Calculated work function and density of states near the Fermi level for films with (111) faces

The table lists the work function and density of states near the Fermi level of 6 films with (111) faces, calculated with PW91 in SIESTA. All structures were relaxed with PBEsol before these calculations.

```
crystal     crystal structure    film  work function (eV)  DOS within 0.2 eV of the Fermi level (states/eV per atom)
NiAs2(111)           fluorite  13.4 Å                 4.8                                                       0.46
Ta3Cu(111)         Cu3Au type   9.3 Å                 4.3                                                       1.22
Fe3Pt(111)         Cu3Au type   6.4 Å                 4.7                                                       1.27
ScIn3(111)         Cu3Au type   7.7 Å                 3.8                                                       0.67
MnNi3(111)         Cu3Au type   4.0 Å                 4.5                                                       1.10
MnPt3(111)         Cu3Au type   4.5 Å                 5.2                                                       1.02
```

Of all the entries, MnPt3(111) has the largest work function, at 5.2 eV. The smallest work function, 3.8 eV, is found for ScIn3(111). Sorting by density of states near the Fermi level does not bring the work function into any clear order.